Using the unnamed code with PBEsol, the minimum optical phonon frequency, bulk modulus, longitudinal speed of sound and Poisson's ratio were calculated for each of 10 crystals of space group Cmc2_1, and the table records the results.

| crystal | min. optical phonon at Γ (cm⁻¹) | bulk modulus (GPa) | longitudinal speed of sound (km/s) | Poisson's ratio |
|---|---|---|---|---|
| MgZrTiO5 | 93 | 157.44 | 7.714 | 0.32 |
| TaNbN2 | 187 | 350.24 | 7.569 | 0.22 |
| Ge2N2O | 136 | 78.24 | 5.902 | 0.20 |
| SrZnF4 | 64 | 70.51 | 4.778 | 0.33 |
| Sr2ZnAsP | 76 | 49.82 | 4.463 | 0.25 |
| Sr2MgSb2 | 59 | 33.17 | 3.651 | 0.25 |
| Ag2SiTe3 | 23 | 49.45 | 3.449 | 0.36 |
| Ag2GeTe3 | 20 | 47.55 | 3.301 | 0.36 |
| CdHg2Se2S | 22 | 54.10 | 3.219 | 0.38 |
| Ag2SnTe3 | 20 | 44.44 | 3.169 | 0.37 |

When the crystals were compared by minimum optical phonon frequency and by longitudinal speed of sound, a higher minimum optical phonon frequency was mostly matched by a higher longitudinal speed of sound. This did not hold for TaNbN2 and MgZrTiO5. Although the minimum optical phonon frequency was higher for TaNbN2 (187 cm⁻¹) than for MgZrTiO5 (93 cm⁻¹), the longitudinal speed of sound of TaNbN2 (7.569 km/s) was lower than that of MgZrTiO5 (7.714 km/s). Taking only the 3 crystals that contain silver, we obtained a mean minimum optical phonon frequency of 21 cm⁻¹, compared with 91 cm⁻¹ for all others.